The table below gives calculated lattice parameters a for 8 crystals of space group P3, obtained with rigid-ion Morse as implemented in LAMMPS 22 Jul 2025. Unlike the other columns, the mean atomic mass comes straight from the composition and involves no calculation of the crystal.

```
crystal    a (Å)  mean atomic mass (u)
ZrTiSi2O8   5.36                 26.94
Si3GeO8     5.29                 23.74
ZrSi3O8     5.32                 25.29
Si2GeSnO8   5.34                 31.29
Ti2GeSnO8   5.79                 34.59
Zr2SiGeO8   5.99                 34.26
TiSi3O8     5.30                 21.68
Si3SnO8     5.31                 27.58
```

- Zr2SiGeO8 has the largest lattice parameter a of all entries, at 5.99 Å. At the other end is Si3GeO8, with 5.29 Å.
- In most cases, the entries with a higher mean atomic mass are also those with a larger lattice parameter a.
- One counter-example is Si3GeO8, whose mean atomic mass of 23.74 u is higher than the 21.68 u of TiSi3O8. Even so, its lattice parameter a is smaller, at 5.29 Å compared with 5.30 Å.